Listed below are mean nearest-neighbour distance and surface energy of 16 films with (11-20) faces that contain oxygen. All values were calculated with MACE-MPA-0 using MACE.

| crystal | crystal structure | film | mean nearest-neighbour distance (Å) | surface energy (J/m²) |
|---|---|---|---|---|
| BaSrO2(11-20) | P-6m2 | 7.3 Å | 2.470 | 0.62 |
| NaLaO2(11-20) | R-3m | 5.5 Å | 2.330 | 1.11 |
| NaYO2(11-20) | R-3m | 3.4 Å | 2.134 | 1.15 |
| In2CO(11-20) | P3m1 | 3.7 Å | 2.101 | 0.78 |
| CoPdSeO(11-20) | R3m | 9.5 Å | 2.053 | 0.34 |
| La2AlFeO6(11-20) | R-3 | 11.1 Å | 2.004 | 0.94 |
| CaAlInO4(11-20) | R3m | 8.5 Å | 1.981 | 0.64 |
| LaAlO3(11-20) | R-3c | 8.0 Å | 1.976 | 1.13 |
| ZnCdO2(11-20) | R3m | 3.4 Å | 1.931 | 0.55 |
| CoPdO2(11-20) | R-3m | 8.6 Å | 1.927 | 0.92 |
| AlInCO(11-20) | P3m1 | 8.7 Å | 1.922 | 0.03 |
| AlInO3(11-20) | R3m | 11.4 Å | 1.912 | 1.10 |
| TiSbO3(11-20) | R3m | 8.5 Å | 1.899 | 0.07 |
| ZnGeO3(11-20) | R-3 | 5.0 Å | 1.879 | 0.95 |
| Ga2O3(11-20) | R-3 | 5.1 Å | 1.852 | 0.98 |
| LiO(11-20) | P6_3/mmc | 7.9 Å | 1.778 | 0.89 |

Mean nearest-neighbour distance and surface energy show no clear relation in this table. NaYO2(11-20) has the highest surface energy in the table, 1.15 J/m². The lowest belongs to AlInCO(11-20), with 0.03 J/m². For the 3 crystals that contain lanthanum, the surface energy averages 1.06 J/m². The remaining crystals average 0.69 J/m².